Each row gives the calculated lattice parameter a, density and maximum atomic spin moment of one of 16 crystals with the Heusler structure (PBEsol, GPAW).

```
crystal	a (Å)	density (g/cm³)	max. spin moment of an atom (μB)
VCo2Pb	6.0384	11.34	0.984
MnCo2Pb	6.0094	11.63	3.119
MnAlCu2	5.8580	6.91	3.242
GaFe2Ir	5.8787	12.22	2.204
FeCo2Ge	5.6655	9.00	2.742
GaFe2Ru	5.8480	9.38	2.171
CrAlCo2	5.6498	7.25	1.432
MnW2Si	6.0217	13.71	1.732
NbMn2Al	5.9375	7.29	1.137
MnGaFe2	3.9865	8.77	2.198
MnGaRh2	5.9886	10.22	3.288
Mn2AlW	5.8454	10.66	0.570
FePd2Pt	6.1302	13.37	3.172
AlNi2Ru	5.7749	8.46	0.568
AlCo2W	5.8258	11.04	0.830
CdNi2Ru	5.9577	10.39	1.145
```

The highest density belongs to MnW2Si (13.71 g/cm³), the lowest to MnAlCu2 (6.91 g/cm³). In most pairs of crystals, the one with the larger lattice parameter a also has the higher density. The trend fails for MnAlCu2 against FeCo2Ge. With the larger lattice parameter a (5.8580 Å against 5.6655 Å), MnAlCu2 has the lower density (6.91 g/cm³ against 9.00 g/cm³). NbMn2Al and MnGaRh2 almost match in lattice parameter a (5.9375 Å against 5.9886 Å). Their densities, 7.29 g/cm³ and 10.22 g/cm³, do not. Averaged over the 6 crystals that contain aluminium, the density is 8.60 g/cm³, against 11.00 g/cm³ for the remainder.